For 9 crystals of space group Pmm2, the table gives the Fermi velocity, density of states near the Fermi level and formation energy that r2SCAN calculations in VASP 6.6.1 yield. Unlike the other columns, the mean atomic mass comes from the formula alone, not from the calculations.

| crystal | mean atomic mass (u) | mean Fermi velocity (×10⁵ m/s) | DOS within 0.2 eV of the Fermi level (states/eV per atom) | formation energy (eV/atom) |
|---|---|---|---|---|
| PtIrWMo | 166.77 | 5.717 | 0.473 | -0.3243 |
| CuIrW2 | 155.86 | 4.186 | 0.612 | 0.0298 |
| HgSnTeS | 119.74 | 5.896 | 0.158 | -0.1803 |
| MgHf2Nb | 118.55 | 2.228 | 0.914 | 0.1808 |
| CoRu3 | 90.54 | 3.975 | 0.958 | 0.1278 |
| TaSiSnC | 84.94 | 3.788 | 0.529 | 0.5413 |
| ZrWC2 | 74.77 | 3.085 | 0.702 | -0.1004 |
| Mo2SiC | 58.00 | 4.044 | 0.469 | -0.0108 |
| AlBPN | 20.69 | 8.454 | 0.160 | -0.4190 |

Crystals with a higher Fermi velocity mostly have a lower formation energy. Compare CuIrW2 with ZrWC2: the Fermi velocity is 4.186 ×10⁵ m/s for CuIrW2 and 3.085 ×10⁵ m/s for ZrWC2, while the formation energy is 0.0298 eV/atom and -0.1004 eV/atom. So the crystal with the higher Fermi velocity here has the higher formation energy.